### Minimum direct gap and mean nearest-neighbour distance of crystals that contain oxygen

Calculations with PBE+D3(BJ) in CP2K supply the minimum direct gap and mean nearest-neighbour distance of 13 crystals that contain oxygen, which the following table sets side by side.

```
crystal     structure  minimum direct gap (eV)  mean nearest-neighbour distance (Å)
KTlO2            R-3m                      1.0                                2.452
In2O3            R-3c                      1.0                                2.154
BaMgCdTeO6      F-43m                      0.2                                2.151
CdSnO3           Pnma                      0.6                                2.132
Mg2Cd3O5        I-4m2                      0.4                                2.109
LaAlO3           R-3c                      4.0                                2.028
Cu4SO           P-43m                      1.1                                1.904
SnSiO4           Cmmm                      1.7                                1.848
GeO2         P4_12_12                      3.1                                1.772
GeO2             Ima2                      3.6                                1.762
SiO2               C2                      5.7                                1.623
SiO2           Pna2_1                      5.8                                1.618
NaNO2            Imm2                      2.6                                1.575
```

The table shows an opposing tendency: a larger mean nearest-neighbour distance usually goes with a smaller minimum direct gap. The trend does not hold for LaAlO3 and NaNO2. The mean nearest-neighbour distance of LaAlO3 (2.028 Å) exceeds that of NaNO2 (1.575 Å), while the minimum direct gap of LaAlO3 (4.0 eV) is larger than the 2.6 eV of NaNO2.